# Table of band gap, ionisation energy and electron affinity for films with (100) faces

The values in the following table are band gap, ionisation energy and electron affinity for 7 films with (100) faces, all computed with LDA in SIESTA. Structural relaxation was done beforehand with r2SCAN.

```
crystal,crystal structure,film,band gap (eV),ionisation energy (eV),electron affinity (eV)
Cd5Se2S3(100),I-4m2,6.3 Å,1.60,5.92,4.318
SiO2(100),rutile,8.4 Å,4.66,8.84,4.188
Ga5P4N(100),Imm2,7.4 Å,1.43,5.50,4.077
CsAg3S2(100),C2/m,21.9 Å,0.43,4.20,3.775
CaLi2SiO4(100),I-42m,7.6 Å,3.55,7.11,3.566
ZnSiN2(100),Pna2_1,7.9 Å,2.19,5.68,3.488
Sr2Ca2BiSbO(100),I4mm,4.8 Å,1.07,2.84,1.770
```

The largest band gap in the table belongs to SiO2(100) (4.66 eV), the smallest to CsAg3S2(100) (0.43 eV). On the whole, the band gap rises with the ionisation energy: where the ionisation energy is higher, the band gap is mostly larger too. Compare Cd5Se2S3(100) and ZnSiN2(100): ionisation energy 5.92 eV and 5.68 eV, band gap 1.60 eV and 2.19 eV. Here the crystal with the higher ionisation energy has the smaller band gap, against the trend.